Below you'll find 17 films that contain gallium with their minimum direct gap and electron affinity. These are calculated values. The method was WC, run in GPAW. The crystal structures had been relaxed beforehand with r2SCAN, a different method from the one used here.

| crystal | crystal structure | film | minimum direct gap (eV) | electron affinity (eV) |
|---|---|---|---|---|
| GaAlN2(100) | Pca2_1 | 13.6 Å | 2.3 | 3.45 |
| Ga2InP3(110) | Cmc2_1 | 7.7 Å | 1.9 | 3.76 |
| Ga2In3As5(100) | Imm2 | 4.2 Å | 1.6 | 3.53 |
| Ga5Sb3As2(100) | Imm2 | 4.2 Å | 1.4 | 3.69 |
| Ga3AsN2(110) | Cmc2_1 | 10.3 Å | 1.4 | 4.23 |
| Ga3In2Sb5(100) | Imm2 | 4.4 Å | 1.2 | 3.67 |
| Ga2InAs2P(100) | Imm2 | 8.1 Å | 1.2 | 3.98 |
| Ga5As2P3(100) | C2 | 17.5 Å | 1.1 | 3.71 |
| Ga2PN(11-20) | P3m1 | 7.0 Å | 1.1 | 4.25 |
| AlGaSbAs(11-20) | R3m | 8.3 Å | 1.1 | 4.09 |
| GaAs(110) | zinc blende | 12.1 Å | 1.0 | 4.06 |
| GaIn2P3(010) | Imm2 | 18.2 Å | 1.0 | 4.04 |
| GaTlSe2(100) | I4/mcm | 8.0 Å | 0.9 | 4.87 |
| GaInAsN(11-20) | P3m1 | 7.5 Å | 0.6 | 4.50 |
| Ga2AsN(11-20) | R3m | 5.4 Å | 0.6 | 4.55 |
| GaSb(10-10) | wurtzite | 14.9 Å | 0.5 | 4.05 |
| GaIn2SbAs2(010) | Imm2 | 12.9 Å | 0.5 | 4.07 |

Crystals with a larger electron affinity mostly have a smaller minimum direct gap. It is a tendency, not a strict rule. Ga3AsN2(110) is one case that doesn't fit. Its electron affinity of 4.23 eV is larger than the 4.04 eV of GaIn2P3(010). Its minimum direct gap of 1.4 eV is larger than the 1.0 eV of GaIn2P3(010). Ga2InP3(110) has an electron affinity of 3.76 eV and Ga5As2P3(100) one of 3.71 eV, nearly the same. The minimum direct gap is 1.9 eV for Ga2InP3(110) but 1.1 eV for Ga5As2P3(100).